# Results for films with (010) faces: electron affinity and band gap

For 7 films with (010) faces, the electron affinity and band gap were calculated with optB88-vdW, using SIESTA 5.4.2, and are collected in the table. Structural relaxation had been carried out separately, with r2SCAN, prior to these calculations.

\begin{tabular}{lrrrr}
\hline
crystal & crystal structure & film & electron affinity (eV) & band gap (eV) \\
\hline
Al4CO4(010) & Cmc2\_1 & 8.6 Å & 5.209 & 0.48 \\
Sc3AlN4(010) & C2/m & 4.6 Å & 3.110 & 0.41 \\
MgZnO2(010) & Pmc2\_1 & 5.6 Å & 3.076 & 2.24 \\
Cd5Se2S3(010) & Cm & 6.3 Å & 4.064 & 1.75 \\
SnPb4Te2S3(010) & I4mm & 9.3 Å & 3.707 & 0.45 \\
GaIn3Sb2As2(010) & Cm & 8.8 Å & 3.981 & 0.80 \\
Ge2Sb2Te5(010) & Cm & 12.0 Å & 4.094 & 0.51 \\
\hline
\end{tabular}

The band gap ranges from 0.41 eV for Sc3AlN4(010) to 2.24 eV for MgZnO2(010). In these data, the band gap gives no clear indication of the electron affinity.